### Crystals that contain gallium, calculated density and volume per atom

For 6 crystals that contain gallium, density and volume per atom were calculated with PBE+TS using VASP. The results are listed below.

| crystal | density (g/cm³) | volume per atom (Å³) |
|---|---|---|
| GaN (wurtzite) | 6.0 | 11.50 |
| ScGa3 (Cu3Au type) | 6.8 | 15.60 |
| GaP (wurtzite) | 4.1 | 20.63 |
| GaAs (zinc blende) | 5.1 | 23.37 |
| GaAs (wurtzite) | 5.1 | 23.41 |
| GaAs (Amm2) | 3.9 | 30.68 |

Values of density range from 3.9 g/cm³ for GaAs (Amm2) to 6.8 g/cm³ for ScGa3. Volume per atom generally runs against density: crystals whose density is higher mostly have a smaller volume per atom.

GaAs (wurtzite) and GaP run against this tendency. GaAs (wurtzite) has the higher density, 5.1 g/cm³ against 4.1 g/cm³, yet its volume per atom is larger: 23.41 Å³ against 20.63 Å³. Density is mean atomic mass over volume per atom. For GaAs (wurtzite) the volume per atom is larger than for GaP, but the mean atomic mass is higher as well, 72 u against 50 u. That makes GaAs (wurtzite) the denser of the two. Of the crystals, 3 contain arsenic. Their density averages 4.7 g/cm³, against 5.6 g/cm³ for the remainder. Down the group, density does not change in one direction: GaN 6.0 g/cm³, GaP 4.1 g/cm³, GaAs (wurtzite) 5.1 g/cm³.